**Band gaps across a set of crystals of space group C2**

The table gives calculated values of the band gaps for 12 crystals of space group C2. The calculations were done in GPAW with PBE0@PBE. Before these calculations, the crystal structures were relaxed with PBEsol, which is another method. The mean atomic mass is included for comparison. It is found from the formula rather than from the calculations.

```json
[
  {"crystal": "SiO2", "band gap (eV)": 8.31, "mean atomic mass (u)": 20.0},
  {"crystal": "SiCO4", "band gap (eV)": 7.76, "mean atomic mass (u)": 17.3},
  {"crystal": "BPO4", "band gap (eV)": 6.73, "mean atomic mass (u)": 17.6},
  {"crystal": "Li4YTaO6", "band gap (eV)": 6.59, "mean atomic mass (u)": 32.8},
  {"crystal": "Hf3Si2Ge2SnO16", "band gap (eV)": 5.70, "mean atomic mass (u)": 46.3},
  {"crystal": "Ge3SnO8", "band gap (eV)": 5.35, "mean atomic mass (u)": 38.7},
  {"crystal": "Ge2SnO6", "band gap (eV)": 5.07, "mean atomic mass (u)": 40.0},
  {"crystal": "SiSn3O8", "band gap (eV)": 3.77, "mean atomic mass (u)": 42.7},
  {"crystal": "MgZn4CdO6", "band gap (eV)": 3.15, "mean atomic mass (u)": 41.2},
  {"crystal": "MgZn4CdSe6", "band gap (eV)": 3.03, "mean atomic mass (u)": 72.7},
  {"crystal": "Cd6TeSe3S2", "band gap (eV)": 2.13, "mean atomic mass (u)": 91.9},
  {"crystal": "Na4IrRuO6", "band gap (eV)": 1.58, "mean atomic mass (u)": 40.1}
]
```

SiO2 has the largest band gap in the table (8.31 eV), while the smallest band gap belongs to Na4IrRuO6 (1.58 eV). As a rough trend, the band gap is smaller for crystals whose mean atomic mass is higher. Hf3Si2Ge2SnO16 departs from this tendency: its mean atomic mass is higher than that of Na4IrRuO6 (46.3 u against 40.1 u), yet its band gap is larger (5.70 eV against 1.58 eV).